## Distance to the site's neighbours and change in volume per atom for a set of gallium-doped crystals that contain selenium

For 9 gallium-doped crystals that contain selenium, the table gives the distance to the site's neighbours and change in volume per atom. The calculations used PET-OMat-S as implemented in UPET.

| crystal | crystal structure | defect | mean distance to neighbours (Å) | change in volume (%) |
|---|---|---|---|---|
| GeSnSe4 | I-4 | Ga-doped, cell of 30 atoms | 2.4454 | -2.13 |
| NiCu2SnSe4 | I-4 | Ga-doped, cell of 32 atoms | 2.4786 | -1.60 |
| Cd3TeSeS | P3m1 | Ga-doped, cell of 36 atoms | 2.5168 | -0.54 |
| Sn2SeS3 | Ima2 | Ga-doped, cell of 24 atoms | 2.5678 | -1.64 |
| Zn2HgTe2Se | Cm | Ga-doped, +4.5% biaxial strain in the (10-10) plane, cell of 24 atoms | 2.6180 | -0.52 |
| CdHgTeSe | R3m | Ga-doped, cell of 28 atoms | 2.6277 | -0.99 |
| Zr2Hf2Si4Se3S | I4mm | Ga-doped, cell of 48 atoms | 2.6980 | 0.19 |
| MnSe | rock salt | Ga-doped, cell of 28 atoms | 2.8166 | 1.20 |
| CdSnSe2 | P4/mmm | Ga-doped, cell of 32 atoms | 3.0665 | 0.10 |

Where the change in volume per atom is larger, the distance to the site's neighbours is usually larger too. The tendency does not hold for Ga-doped NiCu2SnSe4 and Ga-doped Sn2SeS3. Although the change in volume per atom of Ga-doped NiCu2SnSe4 is larger (-1.60 % against -1.64 %), its distance to the site's neighbours is smaller (2.4786 Å against 2.5678 Å). The largest change in volume per atom in the table is that of Ga-doped MnSe, 1.20 %. The smallest is that of Ga-doped GeSnSe4, -2.13 %. Averaged over the 4 crystals that contain tin, the change in volume per atom is -1.32 %. The other crystals average -0.13 %.